Effective hole mass and band gap of crystals of space group C2/m

We calculate the effective hole mass and band gap of 12 crystals of space group C2/m with PBE in VASP, and the following table reports the results. The geometries rest on PBEsol, with which we relax each crystal before the calculations reported here. The mean atomic mass does not come from the calculations. It follows directly from the formula.

```
crystal,hole mass (mₑ),band gap (eV),mean atomic mass (u)
Y2Si2O7,2.53,4.973,31.45
Al4GeO8,5.21,3.855,23.73
MgTiO3,2.21,2.843,24.03
Mg5Zn2O7,1.59,2.752,26.02
SnSiO4,1.55,2.243,35.13
YSc2In2N5,0.67,1.417,47.85
Lu3InN4,0.53,1.219,86.97
Y2ScInN4,0.58,0.915,49.20
BaSrCd4P4,0.18,0.873,79.85
Sc4InN5,0.52,0.730,36.47
Sc5InN6,0.52,0.634,35.30
Y2ScGaN4,0.49,0.624,43.56
```

Al4GeO8 shows the largest effective hole mass in the table (5.21 mₑ), while BaSrCd4P4 shows the smallest (0.18 mₑ). On the whole, the effective hole mass grows with the band gap, although the trend admits exceptions. BaSrCd4P4 and Sc5InN6 depart from the trend. With a band gap of 0.873 eV, BaSrCd4P4 exceeds Sc5InN6 (0.634 eV), yet the effective hole mass of BaSrCd4P4, 0.18 mₑ, is smaller than that of Sc5InN6, 0.52 mₑ. The mean effective hole mass is 2.62 mₑ among the 5 crystals that contain oxygen and 0.50 mₑ among the others.